**Calculated ionisation energy, band gap and mean nearest-neighbour distance of films with (010) faces**

The table lists the ionisation energy, band gap and mean nearest-neighbour distance of 7 films with (010) faces, calculated with PBE in the unnamed plane-wave code.

| crystal | crystal structure | film | ionisation energy (eV) | band gap (eV) | mean nearest-neighbour distance (Å) |
|---|---|---|---|---|---|
| SiO2(010) | Pna2_1 | 10.7 Å | 8.05 | 3.7 | 1.60 |
| CuAsS(010) | Pnma | 5.7 Å | 4.93 | 0.9 | 2.21 |
| Ca2PbO4(010) | Pbam | 14.9 Å | 5.13 | 1.5 | 2.23 |
| AlGa2AsP2(010) | – | 12 Å, As at the surface | 5.26 | 1.1 | 2.37 |
| ZnCd3Se2S2(010) | Cm | 6.3 Å | 5.76 | 1.7 | 2.46 |
| In2Te2S(010) | Cm | 4.3 Å | 5.39 | 1.6 | 2.55 |
| BiSeCl(010) | Pnma | 8.3 Å | 5.91 | 2.1 | 2.66 |

The ionisation energy is highest for SiO2(010) and lowest for CuAsS(010), with values of 8.05 eV and 4.93 eV. The ionisation energy mostly follows the band gap. A crystal whose band gap is larger usually also has a higher ionisation energy. Compare Ca2PbO4(010) and AlGa2AsP2(010): the band gap of Ca2PbO4(010) is larger (1.5 eV against 1.1 eV), while its ionisation energy of 5.13 eV is lower than the 5.26 eV of AlGa2AsP2(010).